For each of the 8 crystals that contain tin below, the effective hole mass, effective electron mass and band gap were calculated with rev-vdW-DF2, using Quantum ESPRESSO.

```
crystal	structure	hole mass (mₑ)	electron mass (mₑ)	band gap (eV)
NbSn2BiO6	R3	0.7	1.180	1.997
SnPb3Br8	P-6m2	1.7	0.912	2.316
SrSnI2Br2	R3m	2.1	0.407	1.993
SnPbO2	Pma2	1.2	0.367	1.546
SnPb3I8	P3m1	1.3	0.348	1.943
Ge4Sn4Te2Se5S	Pm	0.4	0.265	0.555
Sn8Te5S3	Cm	0.3	0.176	0.510
GeSnBi4Te8	C2/m	0.1	0.117	0.396
```

The band gap is largest for SnPb3Br8, at 2.316 eV, and smallest for GeSnBi4Te8, at 0.396 eV. Crystals with a larger band gap generally have a larger effective electron mass as well, though not without exception. Compare SnPb3Br8 and NbSn2BiO6: the band gap is larger for SnPb3Br8 (2.316 eV as opposed to 1.997 eV), yet the effective electron mass of SnPb3Br8 is smaller, at 0.912 mₑ against 1.180 mₑ. With nearly identical band gap (1.997 eV for NbSn2BiO6, 1.993 eV for SrSnI2Br2), the two crystals still show a clear difference in effective electron mass: 1.180 mₑ and 0.407 mₑ respectively.